Volume per atom, density and minimum direct gap: results for crystals that contain arsenic

This table covers 8 crystals that contain arsenic. Listed are volume per atom, density and minimum direct gap, calculated at the optB86b-vdW level with VASP.

```
crystal,structure,volume per atom (Å³),density (g/cm³),minimum direct gap (eV)
Al4Sb3As,Amm2,28.1,4.0,0.460
AlInAs2,R3m,26.0,4.7,0.398
GaIn2AsP2,P3m1,25.0,4.8,0.236
AlAs,wurtzite,23.3,3.6,1.753
Ga3AlAs4,P3m1,23.2,4.8,0.460
GaAs,wurtzite,23.2,5.2,0.227
Li6AsP,P-6m2,15.3,2.0,2.104
BAsO4,I-4,11.4,3.6,4.682
```

Minimum direct gap and density tend to move in opposite directions: where minimum direct gap is larger, density is usually lower. Ga3AlAs4 and AlInAs2 run against this tendency. Ga3AlAs4 has the larger minimum direct gap, 0.460 eV against 0.398 eV, yet its density is higher: 4.8 g/cm³ against 4.7 g/cm³.